## Crystals that contain mercury: density of states near the Fermi level, mean nearest-neighbour distance and density

10 crystals that contain mercury with their density of states near the Fermi level, mean nearest-neighbour distance and density, calculated with PBEsol in Quantum ESPRESSO 7.5. The mean atomic mass is not a calculated result. It follows from the formula.

```
crystal,structure,DOS within 0.2 eV of the Fermi level (states/eV per atom),mean atomic mass (u),mean nearest-neighbour distance (Å),density (g/cm³)
Hg4Sb,R-3m,0.38,184.8,3.0297,12.665
Sr2InTlHg4,R-3m,0.48,162.1,3.2107,10.350
BaHg2As2,I4/mmm,0.38,137.7,2.9013,8.983
HgSnTeSe,P4/mmm,0.36,131.5,2.9453,8.185
MgHg2TeSe2,Immm,0.38,118.5,2.8211,8.282
HgRu2Si,P4/mmm,1.07,107.7,2.5759,12.399
MgHg2AsP,P3m1,0.26,106.3,2.7002,8.250
Ca3Hg2,P4/mbm,0.79,104.3,3.2020,5.936
Ba2CuHgO4,P4/mmm,0.09,75.3,2.1400,7.001
Ti2HgN2,P4mm,0.46,64.9,2.0510,6.757
```

Mean nearest-neighbour distance is largest for Sr2InTlHg4 (3.2107 Å) and smallest for Ti2HgN2 (2.0510 Å). Mean nearest-neighbour distance and mean atomic mass tend to rise together in this table. For Ca3Hg2 the mean nearest-neighbour distance is larger than for BaHg2As2 (3.2020 Å, 2.9013 Å), but the mean atomic mass is lower (104.3 u, 137.7 u). Despite close mean nearest-neighbour distance values of 3.2107 Å and 3.2020 Å, Sr2InTlHg4 and Ca3Hg2 differ clearly in mean atomic mass: 162.1 u and 104.3 u.